The table below lists the outward shift of the neighbours, gap between filled and empty levels and maximum shift of a host atom of 14 selenium vacancies. All values were calculated with PBEsol in the unnamed plane-wave code.

```
crystal	crystal structure	defect	mean outward shift of neighbours (Å)	gap between filled and empty levels (eV)	max. shift of a host atom (Å)
Cd5Se2S3	R3m	Se vacancy (site 1 of 2), cell of 29 atoms	-0.5	0.949	0.52
InSbSe3	–	Se vacancy (next to 3 Sb), sheet, cell of 34 atoms	-0.1	0.321	0.14
SnSe	rock salt	Se vacancy, cell of 31 atoms	-0.2	0.000	0.42
Mo5Te2Se8	–	Se vacancy (site 7 of 8), sheet, cell of 29 atoms	0.0	0.824	0.14
Cd7HgTe2Se6	Amm2	Se vacancy (site 4 of 4), cell of 31 atoms	-0.3	0.710	0.74
MgHgTeSe	R3m	Se vacancy, cell of 27 atoms	-0.1	0.611	1.53
Hf3Se2S4	–	Se vacancy, sheet, cell of 26 atoms	0.3	0.000	0.30
Sn3PbSe4	Pm-3m	Se vacancy (next to 6 Sn), cell of 31 atoms	-0.1	0.000	0.09
Pb7TeSe5S	R3m	Se vacancy (site 1 of 5), cell of 41 atoms	-0.1	0.213	0.13
LiAlCo4Se8	F-43m	Se vacancy (next to 1 Al and 3 Co), cell of 27 atoms	-0.1	0.069	0.30
MgZn4Te2Se3	Cm	Se vacancy (next to 2 Mg and 2 Zn), cell of 29 atoms	-0.4	1.310	0.68
HgCdSe2	Cm	Se vacancy (site 6 of 6), cell of 23 atoms	-0.2	0.360	1.68
Mg2SeS	P-4m2	Se vacancy, cell of 31 atoms	-0.3	1.857	0.29
Zn4SeS3	P-43m	Se vacancy, cell of 31 atoms	-0.4	2.105	0.39
```

The outward shift of the neighbours mostly runs against the gap between filled and empty levels, so that a larger gap between filled and empty levels tends to come with a smaller outward shift of the neighbours. The Se vacancy in SnSe and the Se vacancy in Mo5Te2Se8 are one counterexample. The gap between filled and empty levels of the Se vacancy in Mo5Te2Se8 (0.824 eV) is larger than that of the Se vacancy in SnSe (0.000 eV), but the outward shift of the neighbours of the Se vacancy in Mo5Te2Se8 (0.0 Å) is larger than that of the Se vacancy in SnSe (-0.2 Å). The 3 crystals that contain magnesium have a mean gap between filled and empty levels of 1.259 eV, against 0.505 eV for the rest.